### Table of maximum shift of a host atom and outward shift of the neighbours for point defects in crystals that contain zinc

Listed here are 11 point defects in crystals that contain zinc with their maximum shift of a host atom and outward shift of the neighbours, as calculated with Stillinger-Weber in LAMMPS.

```json
[
  {"crystal": "ZnS", "crystal structure": "P6_3mc", "defect": "Zn vacancy (site 1 of 3), cell of 35 atoms", "max. shift of a host atom (Å)": 0.34, "mean outward shift of neighbours (Å)": -0.32},
  {"crystal": "ZnHgS2", "crystal structure": "R3m", "defect": "Zn-on-Hg antisite, cell of 28 atoms", "max. shift of a host atom (Å)": 0.15, "mean outward shift of neighbours (Å)": -0.15},
  {"crystal": "Zn2TeS", "crystal structure": "R3m", "defect": "Te vacancy, cell of 27 atoms", "max. shift of a host atom (Å)": 0.20, "mean outward shift of neighbours (Å)": -0.12},
  {"crystal": "Zn3Cd3SeS5", "crystal structure": "Cm", "defect": "Zn-on-Cd antisite (next to 4 S), cell of 24 atoms", "max. shift of a host atom (Å)": 0.14, "mean outward shift of neighbours (Å)": -0.12},
  {"crystal": "ZnCd3S4", "crystal structure": "Cm", "defect": "Zn-on-Cd antisite (site 1 of 3), cell of 32 atoms", "max. shift of a host atom (Å)": 0.14, "mean outward shift of neighbours (Å)": -0.11},
  {"crystal": "Zn4TeSeS2", "crystal structure": "P3m1", "defect": "Zn-on-Te antisite (site 1 of 2), cell of 48 atoms", "max. shift of a host atom (Å)": 0.12, "mean outward shift of neighbours (Å)": -0.08},
  {"crystal": "Zn2Hg2SeS3", "crystal structure": "Pmm2", "defect": "S-on-Se antisite, cell of 32 atoms", "max. shift of a host atom (Å)": 0.09, "mean outward shift of neighbours (Å)": -0.07},
  {"crystal": "Zn2CdHgS4", "crystal structure": "Cm", "defect": "Hg-on-Cd antisite, +1% biaxial strain in the (10-10) plane, cell of 32 atoms", "max. shift of a host atom (Å)": 0.06, "mean outward shift of neighbours (Å)": 0.01},
  {"crystal": "ZnCd6S7", "crystal structure": "R3", "defect": "S vacancy (site 3 of 3), cell of 27 atoms", "max. shift of a host atom (Å)": 0.09, "mean outward shift of neighbours (Å)": 0.03},
  {"crystal": "Zn2TeSe", "crystal structure": "R3m", "defect": "Zn-on-Se antisite, cell of 28 atoms", "max. shift of a host atom (Å)": 0.08, "mean outward shift of neighbours (Å)": 0.06},
  {"crystal": "ZnCdSeS", "crystal structure": "P3m1", "defect": "Se-on-S antisite, −1.5% biaxial strain in the (0001) plane, cell of 36 atoms", "max. shift of a host atom (Å)": 0.08, "mean outward shift of neighbours (Å)": 0.07}
]
```

On the whole, the maximum shift of a host atom is smaller where the outward shift of the neighbours is larger. The tendency does not hold for the Zn-on-Se antisite in Zn2TeSe and the Hg-on-Cd antisite in Zn2CdHgS4: with 0.06 Å the outward shift of the neighbours of the Zn-on-Se antisite in Zn2TeSe is larger than the 0.01 Å of the Hg-on-Cd antisite in Zn2CdHgS4, while the maximum shift of a host atom of the Zn-on-Se antisite in Zn2TeSe, 0.08 Å, is larger than that of the Hg-on-Cd antisite in Zn2CdHgS4, 0.06 Å. The largest outward shift of the neighbours in the table belongs to the Se-on-S antisite in ZnCdSeS (0.07 Å), the smallest to the Zn vacancy in ZnS (-0.32 Å).